Results for crystals that contain titanium: elastic constant C11 and Poisson's ratio

For 9 crystals that contain titanium, the elastic constant C11 and Poisson's ratio were calculated with MACE-MPA-0, using MACE. The results are collected in the following table.

```
crystal                C11 (GPa)  Poisson's ratio
TiTaN2 (P-3m1)            564.95             0.30
HfTiC2 (P4/mmm)           498.30             0.19
Ti2AlGaO6 (R3)            318.21             0.33
TiSiC2 (R3m)              285.76             0.33
TiTa2Ru3 (P-3m1)          273.46             0.44
TiIrAs (half-Heusler)     256.45             0.40
TiRuO4 (P-42_1m)          251.36             0.36
Ti3NiPt2Ge3 (I-4m2)       224.20             0.34
La2TiCuO6 (Fm-3m)         221.15             0.37
```

As a tendency, the elastic constant C11 decreased across the table as the Poisson's ratio increased. One exception was TiTa2Ru3: its Poisson's ratio was higher than that of Ti3NiPt2Ge3 (0.44 against 0.34), yet its elastic constant C11, 273.46 GPa, was higher than the 224.20 GPa of Ti3NiPt2Ge3. The values of the Poisson's ratio spanned the range between HfTiC2, with 0.19, and TiTa2Ru3, with 0.44.